Table of computed band gaps for crystals that contain zirconium

Listed below are 12 crystals that contain zirconium together with their band gaps. These quantities were computed with PBE0, and the calculations were run in VASP 6.6.1. The crystal structures used in these calculations had previously been relaxed with PBEsol. The mean atomic mass follows from the formula of each compound and is included for reference, not as a calculated result.

```
crystal          structure  mean atomic mass (u)  band gap (eV)
Zr2Hf4Ni3Pt3Ge6       Pmm2                116.31            1.3
ZrTiGe2O6             Pmm2                 38.03            3.2
Mg2ZrTiO6           P4/mmm                 28.37            3.2
Zr2N2O              I4/mmm                 45.29            3.4
ZrTiPb2O6           P4/mcc                 64.95            3.9
ZrSi2N4                 Pm                 29.06            4.0
Sr2ZrTiO6           P4/mcc                 41.03            4.9
BaZrHfPbO6            Pmmm                 71.02            5.4
Zr3TiO8              P-43m                 37.46            5.9
ZrO2                P2_1/c                 41.07            6.0
Sr2ZrHfO6           P4/mbm                 54.09            6.2
ZrO2              I4_1/amd                 41.07            6.3
```

- Among the crystals in the table, ZrO2 (I4_1/amd) has the largest band gap, at 6.3 eV, and Zr2Hf4Ni3Pt3Ge6 has the smallest band gap, at 1.3 eV.
- The band gap does not follow the mean atomic mass in any recognizable way across the crystals listed.
- For ZrTiGe2O6 the mean atomic mass is 38.03 u and for Zr3TiO8 it is 37.46 u, almost the same value, while the band gap amounts to 3.2 eV for the former and 5.9 eV for the latter.